**Films with (10-10) faces: surface energy, work function and mean nearest-neighbour distance**

For 15 films with (10-10) faces, the table gives surface energy, work function and mean nearest-neighbour distance as calculated with PBEsol in the unnamed code.

```
crystal            crystal structure    film  surface energy (J/m²)  work function (eV)  mean nearest-neighbour distance (Å)
CaMg2(10-10)                P6_3/mmc   5.4 Å                  0.697                3.03                                 3.17
AuSn(10-10)                NiAs type   7.5 Å                  0.725                4.24                                 2.78
YMgAg(10-10)                   P-62m   6.5 Å                  1.241                3.15                                 2.85
TiCrSb2(10-10)                 P-3m1   7.0 Å                  1.264                4.75                                 2.70
Pd2Ge(10-10)                   P-62m  17.4 Å                  1.564                4.79                                 2.50
ThGaRh(10-10)                  P-62m   6.1 Å                  1.628                2.92                                 2.67
Ag2Pd7(10-10)                  P-31m   8.3 Å                  1.757                4.81                                 2.68
Co2PtSi6(10-10)                P-3m1   6.6 Å                  1.861                4.94                                 2.28
WMoN2(10-10)                   P-3m1   4.9 Å                  2.047                4.75                                 2.08
MnAl2Si(10-10)              P6_3/mmc  10.3 Å                  2.344                4.51                                 2.44
Fe2Co3Ge(10-10)                P-3m1   6.9 Å                  2.402                4.53                                 2.34
HfFeGe(10-10)                  P-62m   5.6 Å                  2.587                3.86                                 2.51
Co3Ni2Ir(10-10)                P-3m1   6.6 Å                  2.691                4.88                                 2.40
Ru2B3(10-10)                P6_3/mmc  10.0 Å                  2.830                5.12                                 2.00
TiNbAl2Ru4(10-10)               R-3m   5.0 Å                  3.011                4.27                                 2.48
```

Looking at the work function alone, the range runs from 2.92 eV for ThGaRh(10-10) to 5.12 eV for Ru2B3(10-10). As a rule, a larger mean nearest-neighbour distance goes with a smaller work function in this table. Against the trend, the work function of Ag2Pd7(10-10) (4.81 eV) is larger than that of MnAl2Si(10-10) (4.51 eV), even though the mean nearest-neighbour distance of Ag2Pd7(10-10) is larger, 2.68 Å against 2.44 Å. For ThGaRh(10-10) and Ag2Pd7(10-10), similar values of mean nearest-neighbour distance, 2.67 Å and 2.68 Å, come with distinct values of work function, 2.92 eV and 4.81 eV.